### Calculated surface energy and mean nearest-neighbour distance of films with (11-20) faces

The table lists the surface energy and mean nearest-neighbour distance of 8 films with (11-20) faces, calculated with PET-OMAD-S in UPET.

| crystal | crystal structure | film | surface energy (J/m²) | mean nearest-neighbour distance (Å) |
|---|---|---|---|---|
| LiZnSb(11-20) | P6_3mc | 8.7 Å | 0.6 | 2.650 |
| CuBi(11-20) | NiAs type | 8.7 Å | 0.7 | 2.624 |
| In2SbP(11-20) | R-3m | 4.0 Å | 0.5 | 2.613 |
| Hg2AsI(11-20) | R3m | 8.9 Å | 0.1 | 2.593 |
| GaIn2P3(11-20) | P3m1 | 6.1 Å | 0.7 | 2.429 |
| ZrMoN2(11-20) | P-6m2 | 7.4 Å | 1.8 | 2.106 |
| MgSnN2(11-20) | P-6m2 | 5.6 Å | 1.2 | 2.101 |
| Si3C(11-20) | P3m1 | 8.4 Å | 0.8 | 1.990 |

Crystals with a higher surface energy tend to have a smaller mean nearest-neighbour distance. Exceptions exist. One is LiZnSb(11-20), whose surface energy of 0.6 J/m² is higher than the 0.1 J/m² of Hg2AsI(11-20), while its mean nearest-neighbour distance of 2.650 Å is larger than the 2.593 Å of Hg2AsI(11-20). ZrMoN2(11-20) and Si3C(11-20) likewise deviate from the trend. With 1.8 J/m², the surface energy of ZrMoN2(11-20) is higher than the 0.8 J/m² of Si3C(11-20), but the mean nearest-neighbour distance of ZrMoN2(11-20) is larger: 2.106 Å against 1.990 Å.